**Point defects in crystals that contain phosphorus, with computed outward shift of the neighbours and maximum shift of a host atom**

The table below lists the outward shift of the neighbours and maximum shift of a host atom of 17 point defects in crystals that contain phosphorus, as calculated with MACE-MPA-0 in MACE.

| crystal | crystal structure | defect | mean outward shift of neighbours (Å) | max. shift of a host atom (Å) |
|---|---|---|---|---|
| In4Sb2AsP | R3m | P-on-As antisite, cell of 32 atoms | -0.07 | 0.13 |
| Al4Ga4AsP7 | P3m1 | Ga-on-Al antisite (site 1 of 4), cell of 48 atoms | 0.00 | 0.01 |
| SrCuP | P6_3/mmc | Cu-on-P antisite, cell of 24 atoms | 0.15 | 0.15 |
| Al2SbP | P-4m2 | Al-on-Sb antisite, cell of 32 atoms | -0.08 | 0.13 |
| Al6P5N | P31m | N-on-P antisite (site 1 of 2), cell of 36 atoms | -0.31 | 0.35 |
| Ni2AsP | P-6m2 | P vacancy, cell of 35 atoms | 0.28 | 0.41 |
| AlP | zinc blende | Al-on-P antisite, cell of 54 atoms | 0.12 | 0.12 |
| AlIn2As2P | Imm2 | As-on-In antisite, cell of 30 atoms | -0.05 | 0.09 |
| LiZnPS4 | I-4 | Zn-on-P antisite, cell of 35 atoms | 0.22 | 0.23 |
| GaIn5As2P4 | Cm | P vacancy (site 2 of 4), cell of 23 atoms | -0.31 | 0.54 |
| Al3GaAs2P2 | Pm | As-on-P antisite (next to 3 Al and 1 Ga), cell of 32 atoms | 0.07 | 0.07 |
| GaIn4AsP4 | R3m | P vacancy (site 2 of 4), cell of 29 atoms | -0.40 | 0.72 |
| InPt5P | P4/mmm | Pt vacancy (12-fold site), cell of 27 atoms | -0.04 | 0.11 |
| B6PN5 | P31m | B vacancy (next to 3 N), cell of 35 atoms | 0.22 | 0.35 |
| Ga2In2As3P | R3m | As-on-In antisite (next to 4 As), cell of 32 atoms | -0.05 | 0.08 |
| AlInAsP | Pmm2 | P vacancy, cell of 31 atoms | -0.31 | 0.62 |
| Sc2PBr3 | P4/mmm | Sc vacancy, cell of 23 atoms | 0.08 | 0.17 |

For the crystals listed here, the maximum shift of a host atom cannot be predicted from the outward shift of the neighbours in any clear way.